Calculations with PBE+SOC, run in FLEUR MaX-R8.1, supplied the density of states near the Fermi level and Fermi velocity of the 12 crystals of three elements collected in the table below. These calculations started from structures already relaxed with PBE. The mean atomic mass does not come from the calculations at all but simply from the composition in the formula.

| crystal | DOS within 0.2 eV of the Fermi level (states/eV per atom) | mean Fermi velocity (×10⁵ m/s) | mean atomic mass (u) |
|---|---|---|---|
| LiPd2Sb (Heusler) | 0.420 | 7.73 | 85 |
| WMoN2 (P-3m1) | 0.452 | 7.04 | 77 |
| NbMoN2 (P-3m1) | 0.403 | 5.78 | 54 |
| ReMoP2 (P-3m1) | 0.505 | 4.79 | 86 |
| VMoN2 (P-3m1) | 0.489 | 4.74 | 44 |
| ZrTaSi2 (R-3m) | 0.595 | 4.13 | 82 |
| TiTaAl2 (I4/mmm) | 0.645 | 3.70 | 71 |
| HfMoP2 (P-3m1) | 0.397 | 3.65 | 84 |
| Ti2SiGe (Pmmm) | 0.608 | 3.62 | 49 |
| TaAl2Pt (I4/mmm) | 0.608 | 3.11 | 107 |
| FeMoP2 (P-3m1) | 0.640 | 2.94 | 53 |
| ZrVSi2 (R-3m) | 0.842 | 2.90 | 50 |

There is a general trend linking the two properties. Crystals whose Fermi velocity is higher mostly have a density of states near the Fermi level that is lower. The trend does not always hold. ReMoP2 has a higher Fermi velocity than HfMoP2 (4.79 ×10⁵ m/s against 3.65 ×10⁵ m/s), yet its density of states near the Fermi level is higher: 0.505 states/eV per atom compared with 0.397 states/eV per atom. A second exception involves TiTaAl2 and TaAl2Pt: TiTaAl2 has the higher Fermi velocity, 3.70 ×10⁵ m/s against 3.11 ×10⁵ m/s, yet its density of states near the Fermi level is higher, at 0.645 states/eV per atom compared with 0.608 states/eV per atom for TaAl2Pt. FeMoP2 and ZrVSi2 are almost identical in Fermi velocity, at 2.94 ×10⁵ m/s and 2.90 ×10⁵ m/s, yet their density of states near the Fermi level differs clearly: 0.640 states/eV per atom against 0.842 states/eV per atom. The density of states near the Fermi level spans a range from 0.397 states/eV per atom for HfMoP2 up to 0.842 states/eV per atom for ZrVSi2. A mean density of states near the Fermi level of 0.682 states/eV per atom for the 3 crystals that contain silicon stands against 0.507 states/eV per atom for all the others.